### Formation energy and lattice parameter a of crystals of space group P312

The following table holds 15 crystals of space group P312. For each of them the formation energy and lattice parameter a were calculated with r2SCAN, and the program used was VASP. Calculations of this kind do not tell us whether all of these crystals can actually be made. Some of them exist only on paper.

\begin{tabular}{lrr}
\hline
crystal & formation energy (eV/atom) & a (Å) \\
\hline
Al10WMo & -0.233 & 4.87 \\
Ag2SnBiAsS6 & -0.215 & 6.54 \\
SrGeTeSe6 & -0.370 & 6.64 \\
HgSbAsO6 & -1.246 & 5.10 \\
CdMoSnO6 & -1.784 & 5.29 \\
TaAl7Rh3W & -0.385 & 4.91 \\
Zr6CO & -1.044 & 5.69 \\
TiGeO4 & -2.477 & 5.57 \\
SrBiAsS6 & -0.375 & 6.42 \\
TaAl10W & -0.194 & 4.91 \\
SrGeTeO6 & -2.033 & 5.08 \\
CaMoSnO6 & -2.330 & 5.29 \\
NbPbAsO6 & -1.931 & 5.18 \\
BaWMoO6 & -2.504 & 5.37 \\
CaSbAsO6 & -2.045 & 5.06 \\
\hline
\end{tabular}

For these crystals, the lattice parameter a does not rise or fall in any regular way with the formation energy. Of all the crystals in the table, SrGeTeSe6 has the largest lattice parameter a, 6.64 Å, and Al10WMo the smallest, 4.87 Å. Splitting the table in two, we find a mean lattice parameter a of 6.05 Å for the 3 crystals that contain strontium and of 5.32 Å for the rest.